## Crystals that contain platinum and their calculated formation energy and density of states near the Fermi level

For 8 crystals that contain platinum the table gives formation energy and density of states near the Fermi level. The numbers were calculated with PBE, run in VASP 6.6.1.

```
crystal,formation energy (eV/atom),DOS within 0.2 eV of the Fermi level (states/eV per atom)
AgPt2IrMo4 (Pmm2),-0.1013,0.7
AgPtSnSb (Pmn2_1),-0.1609,0.5
InPt6Sb (P4/mmm),-0.2914,0.4
ZrHfAlPt (F-43m),-0.3662,1.6
CoPtSi4 (P4/mmm),-0.4645,0.2
Pt3IrSi2Ge2 (Pm),-0.5651,0.3
AlPt (P4/mmm),-0.9265,0.3
LuPtBi (half-Heusler),-0.9975,0.1
```

The highest formation energy belongs to AgPt2IrMo4, at -0.1013 eV/atom, and the lowest formation energy to LuPtBi, at -0.9975 eV/atom. A higher density of states near the Fermi level usually comes with a higher formation energy here, with some exceptions. ZrHfAlPt breaks this: its density of states near the Fermi level is higher than that of AgPtSnSb, 1.6 states/eV per atom against 0.5 states/eV per atom, yet its formation energy is lower, -0.3662 eV/atom against -0.1609 eV/atom.